**Calculated density and volume per atom of elemental crystals**

The entries of the following table give the density and volume per atom of 10 elemental crystals, as computed with BEEF-vdW in VASP.

```
crystal  structure  density (g/cm³)  volume per atom (Å³)
Sr             hcp              2.6                 56.39
Sn         diamond              5.2                 37.93
Te            R-3m              6.3                 33.79
Pb             fcc             10.4                 33.02
Ge         diamond              4.9                 24.39
Mg             hcp              1.8                 22.93
Ag             fcc              9.7                 18.56
W              bcc             18.8                 16.22
Ni             fcc              8.8                 11.05
C         P6_3/mmc              3.5                  5.69
```

No clear relation between the density and the volume per atom is apparent in this table. To obtain the density in g/cm³, one divides the mean atomic mass in u by the volume per atom in Å³ and multiplies the result by 1.6605. The volume per atom ranges from 5.69 Å³ for C to 56.39 Å³ for Sr.